Calculated minimum direct gaps for 10 crystals of four elements. Method: GLLB-SC. Code: GPAW 26.7.0. Note on geometry. Relaxed earlier with PBEsol, a different method. Mean atomic mass is not a calculated result. It follows from the formula.

```
crystal      structure  minimum direct gap (eV)  mean atomic mass (u)
BeCdTeSe          P3m1                    2.246                 82.00
BaZr2PbO6       P4/mmm                    6.160                 62.30
Zn5CdTe5Se        P3m1                    1.030                 96.36
Cu2ZnSnS4          I-4                    1.154                 54.93
Ba2ZrTiO6         Pmm2                    4.785                 50.97
Na2CdSnSe4        C2/m                    1.099                 74.12
Al7Ga2As6P3         Cm                    2.820                 48.38
Ca2Zn2SeS3        P3m1                    2.844                 48.26
Sr2ZrHfN4         C2/m                    2.094                 62.62
AlGa2InO6           R3                    4.951                 37.72
```

Minimum direct gap and mean atomic mass tend to move in opposite directions here. There are exceptions. Compare BaZr2PbO6 and Al7Ga2As6P3. BaZr2PbO6 has the larger minimum direct gap, 6.160 eV against 2.820 eV. But its mean atomic mass is higher, 62.30 u against 48.38 u. BeCdTeSe also goes against the trend when compared with Cu2ZnSnS4. Its minimum direct gap is larger (2.246 eV vs. 1.154 eV). Yet its mean atomic mass is higher (82.00 u vs. 54.93 u).